The table below lists longitudinal speed of sound and minimum optical phonon frequency for 8 crystals of space group P4/mmm, all calculated with PET-MAD-S 1.6 in UPET.

```json
[
  {"crystal": "TiAgRu2", "longitudinal speed of sound (km/s)": 4.90, "min. optical phonon at Γ (cm⁻¹)": 114},
  {"crystal": "TaAlRu2", "longitudinal speed of sound (km/s)": 5.59, "min. optical phonon at Γ (cm⁻¹)": 141},
  {"crystal": "TaWGe4", "longitudinal speed of sound (km/s)": 5.34, "min. optical phonon at Γ (cm⁻¹)": 119},
  {"crystal": "CaLiMg2", "longitudinal speed of sound (km/s)": 5.40, "min. optical phonon at Γ (cm⁻¹)": 143},
  {"crystal": "TaVAl6", "longitudinal speed of sound (km/s)": 7.03, "min. optical phonon at Γ (cm⁻¹)": 136},
  {"crystal": "GaBiN2", "longitudinal speed of sound (km/s)": 5.38, "min. optical phonon at Γ (cm⁻¹)": -284},
  {"crystal": "Pt5Rh", "longitudinal speed of sound (km/s)": 3.80, "min. optical phonon at Γ (cm⁻¹)": 42},
  {"crystal": "In2TeSe", "longitudinal speed of sound (km/s)": 3.31, "min. optical phonon at Γ (cm⁻¹)": -70}
]
```

The highest minimum optical phonon frequency in the table belongs to CaLiMg2, at 143 cm⁻¹, and the lowest to GaBiN2, at -284 cm⁻¹. In most cases a higher minimum optical phonon frequency goes along with a higher longitudinal speed of sound. Compare TiAgRu2 with GaBiN2: TiAgRu2 has the higher minimum optical phonon frequency, 114 cm⁻¹ against -284 cm⁻¹, and still its longitudinal speed of sound is lower, 4.90 km/s against 5.38 km/s. If we split the table, the 3 crystals that contain tantalum come to 132 cm⁻¹ on average for minimum optical phonon frequency, and the remaining ones to -11 cm⁻¹. A quick note on the table: negative frequencies stand for imaginary ones. An imaginary frequency means the structure is not stable in this form.